## Crystals of four elements: volume per atom, minimum direct gap and density

The table below lists the volume per atom, minimum direct gap and density of 12 crystals of four elements. All values were calculated with r2SCAN+rVV10 in the unnamed plane-wave code. A word of caution: calculations like these cannot show whether all of these crystals can be made, and a few of them exist only on paper.

```json
[
  {"crystal": "Ba2TaInO6", "structure": "Fm-3m", "volume per atom (Å³)": 14.183, "minimum direct gap (eV)": 4.86, "density (g/cm³)": 7.80},
  {"crystal": "ZrTiCo2As2", "structure": "P-4m2", "volume per atom (Å³)": 15.247, "minimum direct gap (eV)": 1.50, "density (g/cm³)": 7.38},
  {"crystal": "GeBiSbTe4", "structure": "R3m", "volume per atom (Å³)": 31.849, "minimum direct gap (eV)": 0.39, "density (g/cm³)": 6.81},
  {"crystal": "AgBiPCl", "structure": "Pmn2_1", "volume per atom (Å³)": 23.494, "minimum direct gap (eV)": 0.78, "density (g/cm³)": 6.77},
  {"crystal": "Ba2TiSnO6", "structure": "Fm-3m", "volume per atom (Å³)": 13.282, "minimum direct gap (eV)": 3.50, "density (g/cm³)": 6.72},
  {"crystal": "SrZr2PbO6", "structure": "Pmm2", "volume per atom (Å³)": 14.357, "minimum direct gap (eV)": 3.90, "density (g/cm³)": 6.63},
  {"crystal": "Sc2TaVO8", "structure": "I-4", "volume per atom (Å³)": 10.588, "minimum direct gap (eV)": 2.86, "density (g/cm³)": 5.88},
  {"crystal": "MgZn2CdO4", "structure": "Amm2", "volume per atom (Å³)": 13.280, "minimum direct gap (eV)": 1.12, "density (g/cm³)": 5.18},
  {"crystal": "La2BeSb2Te", "structure": "P-6m2", "volume per atom (Å³)": 38.355, "minimum direct gap (eV)": 1.14, "density (g/cm³)": 4.75},
  {"crystal": "Y2SiGeO7", "structure": "Cm", "volume per atom (Å³)": 13.450, "minimum direct gap (eV)": 5.08, "density (g/cm³)": 4.38},
  {"crystal": "RbVCrO6", "structure": "Imma", "volume per atom (Å³)": 12.826, "minimum direct gap (eV)": 1.10, "density (g/cm³)": 4.09},
  {"crystal": "HfTi2GeO8", "structure": "Pm", "volume per atom (Å³)": 17.135, "minimum direct gap (eV)": 3.93, "density (g/cm³)": 3.83}
]
```

Knowing the minimum direct gap of a crystal in this table tells you little about its volume per atom. Although the minimum direct gap of MgZn2CdO4 (1.12 eV) is close to that of La2BeSb2Te (1.14 eV), their volumes per atom differ clearly, at 13.280 Å³ and 38.355 Å³.